For 14 crystals of space group P3m1 that contain selenium, elastic constant C44 and longitudinal speed of sound were calculated with Stillinger-Weber, using LAMMPS 22 Jul 2025.

```
crystal       C44 (GPa)  longitudinal speed of sound (km/s)
Hg6Te3Se2S         15.1                               2.927
Hg3TeSe2           15.3                               2.909
Cd3Hg3Te5Se        16.3                               3.125
Cd5HgTe4Se2        19.2                               3.446
Zn5HgTe3Se3        22.5                               4.131
Cd3HgTeSe3         22.6                               3.560
Cd6Te3Se2S         23.4                               3.769
ZnCdSe2            24.5                               4.250
Cd2HgSe2S          25.8                               3.847
Zn4SeS3            26.7                               5.261
ZnCd7Se8           27.0                               4.101
Zn6Te3Se2S         27.6                               4.913
Zn2Cd2TeSe2S       28.6                               4.495
Cd8TeSe4S3         30.3                               4.236
```

Of all crystals here, Cd8TeSe4S3 has the highest elastic constant C44 and Hg6Te3Se2S the lowest. Crystals with a higher longitudinal speed of sound mostly have a higher elastic constant C44 as well. Zn4SeS3 does not fit this trend. Its longitudinal speed of sound is higher than that of Cd8TeSe4S3 (5.261 km/s against 4.236 km/s), yet its elastic constant C44 is lower (26.7 GPa against 30.3 GPa).